Calculated distance to the site's neighbours, maximum gap near the Fermi level and change in volume per atom for point defects in crystals that contain gallium

Using VASP with PBE, we calculated the distance to the site's neighbours, maximum gap near the Fermi level and change in volume per atom of 10 point defects in crystals that contain gallium. The table summarises these values.

| crystal | crystal structure | defect | mean distance to neighbours (Å) | max. gap near the Fermi level (eV) | change in volume (%) |
|---|---|---|---|---|---|
| Al2Ga3InN6 | Cm | 16.7% Ge | 1.9429 | 1.487 | 1.231 |
| Ga3InN4 | P-43m | Zn-doped, cell of 32 atoms | 2.0348 | 0.940 | -1.798 |
| NaGaSi2O6 | C2/c | 25% Sb | 2.0390 | 1.924 | 12.835 |
| ScAl2Ga3N6 | P3m1 | 16.7% Sn | 2.1465 | 1.857 | 2.870 |
| AlGa3O6 | Cm | 16.7% Sn | 2.1515 | 1.726 | 6.104 |
| GaN | zinc blende | Hg-doped, cell of 32 atoms | 2.2386 | 1.112 | 2.623 |
| AlGa2N3 | P3m1 | P-doped, cell of 36 atoms | 2.2510 | 1.847 | 4.017 |
| ZnGa2Se4 | I-4 | Al-doped, +3% biaxial strain in the (001) plane, cell of 35 atoms | 2.4565 | 1.169 | 0.641 |
| AlGa3As3P | Cm | 16.7% Ge | 2.5363 | 0.368 | 1.758 |
| Al3GaP4 | P-43m | Hg-doped, cell of 32 atoms | 2.5425 | 1.593 | 1.239 |

Among these crystals, NaGaSi2O6 with 25% Sb has the largest maximum gap near the Fermi level, at 1.924 eV, and AlGa3As3P with 16.7% Ge the smallest maximum gap near the Fermi level, at 0.368 eV. There is a general tendency for the maximum gap near the Fermi level to be larger in crystals whose change in volume per atom is larger. Compare AlGa3As3P with 16.7% Ge with Al-doped ZnGa2Se4. Although the change in volume per atom of AlGa3As3P with 16.7% Ge (1.758 %) is larger than that of Al-doped ZnGa2Se4 (0.641 %), the maximum gap near the Fermi level of AlGa3As3P with 16.7% Ge (0.368 eV) is smaller than that of Al-doped ZnGa2Se4 (1.169 eV).